## Substitution energy, density of states near the Fermi level and change in volume per atom in point defects in crystals that contain niobium, calculated values

The table lists substitution energy, density of states near the Fermi level and change in volume per atom for 7 point defects in crystals that contain niobium. All values were calculated with r2SCAN+D3(BJ)-ATM in the unnamed code.

\begin{tabular}{lrrrrr}
\hline
crystal & crystal structure & defect & substitution energy (eV) & DOS within 0.4 eV of the Fermi level (states/eV per atom) & change in volume (\%) \\
\hline
Nb2CN & P-6m2 & Cl-doped, cell of 48 atoms & 0.2 & 0.428 & 1.447 \\
Nb3S4 & P6\_3/m & N-doped, cell of 28 atoms & 1.5 & 0.398 & -2.699 \\
NbO & Pm-3m & C-doped, cell of 24 atoms & 4.3 & 0.287 & 0.724 \\
NbSiC2 & P6\_3mc & As-doped, cell of 32 atoms & 1.3 & 0.378 & 2.979 \\
NbS2 & CdI2 type & Se-doped, cell of 27 atoms & 0.4 & 0.520 & 0.869 \\
NbWSi2C4 & P3m1 & B-doped, cell of 32 atoms & 0.6 & 0.334 & 0.889 \\
NbB2 & P6/mmm & Mo-doped, cell of 24 atoms & 1.4 & 0.311 & -0.733 \\
\hline
\end{tabular}

For substitution energy, the top value is 4.3 eV, for C-doped NbO. The bottom value is 0.2 eV, for Cl-doped Nb2CN. A higher density of states near the Fermi level mostly goes with a lower substitution energy in this table. An example that breaks the trend is N-doped Nb3S4, whose density of states near the Fermi level of 0.398 states/eV per atom is higher than the 0.334 states/eV per atom of B-doped NbWSi2C4, but whose substitution energy of 1.5 eV is higher than the 0.6 eV of B-doped NbWSi2C4. Crystals that contain carbon number 3. On average their substitution energy is 0.7 eV. For the remaining crystals it is 1.9 eV.